What follows are the calculated densities of states near the Fermi level of 9 crystals that contain nickel. The method was PBEsol, and the program was CP2K 2026.2. A separate method, r2SCAN, was used to relax the structures first. Unlike the other columns, the mean atomic mass is not a calculated value. It is read off the formula.

| crystal | structure | mean atomic mass (u) | DOS within 0.2 eV of the Fermi level (states/eV per atom) |
|---|---|---|---|
| SrNi2BiP | I4mm | 88.99 | 0.8 |
| BaNi2As2 | I4/mmm | 80.91 | 0.7 |
| Ta2Ni3 | P4/nmm | 107.60 | 0.5 |
| Ta2Ni | I4/mcm | 140.20 | 1.0 |
| TiAl2CoNi2 | Amm2 | 46.36 | 0.6 |
| NbAl5Ni4 | P4/mmm | 46.26 | 0.4 |
| CoNiRuSi6 | I4mm | 43.02 | 0.4 |
| Hf2TiNiSi4 | Pm | 71.98 | 0.5 |
| CoNiAsP | Pmm2 | 55.88 | 0.6 |

As a rule, the density of states near the Fermi level is higher where the mean atomic mass is higher. Compare Ta2Ni3 with BaNi2As2. The mean atomic mass is 107.60 u for Ta2Ni3 and 80.91 u for BaNi2As2. The density of states near the Fermi level is 0.5 states/eV per atom for Ta2Ni3 and 0.7 states/eV per atom for BaNi2As2. So Ta2Ni3 has the higher mean atomic mass but the lower density of states near the Fermi level. A similar case involves Hf2TiNiSi4 and TiAl2CoNi2. Here Hf2TiNiSi4 has the higher mean atomic mass of the two, 71.98 u compared with 46.36 u. But its density of states near the Fermi level, 0.5 states/eV per atom, is lower than the 0.6 states/eV per atom found for TiAl2CoNi2.